Calculated with PBE in VASP 6.6.1: density, density of states near the Fermi level and volume per atom for 11 crystals that contain aluminium. Mean atomic mass is not a calculated result. It follows from the formula.

<table>
<tr><th>crystal</th><th>structure</th><th>density (g/cm³)</th><th>DOS within 0.2 eV of the Fermi level (states/eV per atom)</th><th>mean atomic mass (u)</th><th>volume per atom (Å³)</th></tr>
<tr><td>AlCuRu</td><td>I4mm</td><td>7.968</td><td>1.0</td><td>63.9</td><td>13.31</td></tr>
<tr><td>Ta2AlCu</td><td>P4/mmm</td><td>11.751</td><td>0.8</td><td>113.1</td><td>15.98</td></tr>
<tr><td>TiAl2Rh</td><td>P4/mmm</td><td>5.673</td><td>0.8</td><td>51.2</td><td>14.98</td></tr>
<tr><td>NbCrAlC</td><td>P6_3mc</td><td>5.906</td><td>0.6</td><td>46.0</td><td>12.93</td></tr>
<tr><td>ScAlBi2</td><td>R-3m</td><td>7.506</td><td>0.6</td><td>122.5</td><td>27.09</td></tr>
<tr><td>NbAl2C3</td><td>Immm</td><td>4.886</td><td>0.5</td><td>30.5</td><td>10.36</td></tr>
<tr><td>AlWCO</td><td>P3m1</td><td>8.346</td><td>0.4</td><td>59.7</td><td>11.88</td></tr>
<tr><td>Al3Ga</td><td>C2/m</td><td>3.703</td><td>0.4</td><td>37.7</td><td>16.89</td></tr>
<tr><td>NbAl5CuW</td><td>P4/mmm</td><td>6.449</td><td>0.4</td><td>59.4</td><td>15.29</td></tr>
<tr><td>Al2PCl</td><td>R-3m</td><td>2.530</td><td>0.4</td><td>30.1</td><td>19.75</td></tr>
<tr><td>Al2Ga3As4N</td><td>R3m</td><td>4.499</td><td>0.1</td><td>57.7</td><td>21.29</td></tr>
</table>

Of all entries, Ta2AlCu has the highest density, 11.751 g/cm³, and Al2PCl the lowest density, 2.530 g/cm³. A higher mean atomic mass generally goes with a higher density here, though not in every case. ScAlBi2 and AlWCO go against this: ScAlBi2 has the higher mean atomic mass (122.5 u against 59.7 u) but the lower density (7.506 g/cm³ against 8.346 g/cm³). ScAlBi2 is less dense than AlWCO despite its heavier atoms. They take up more room: 27.09 Å³ per atom against 11.88 Å³. The 3 crystals that contain copper have a mean density of 8.723 g/cm³, the rest 5.381 g/cm³.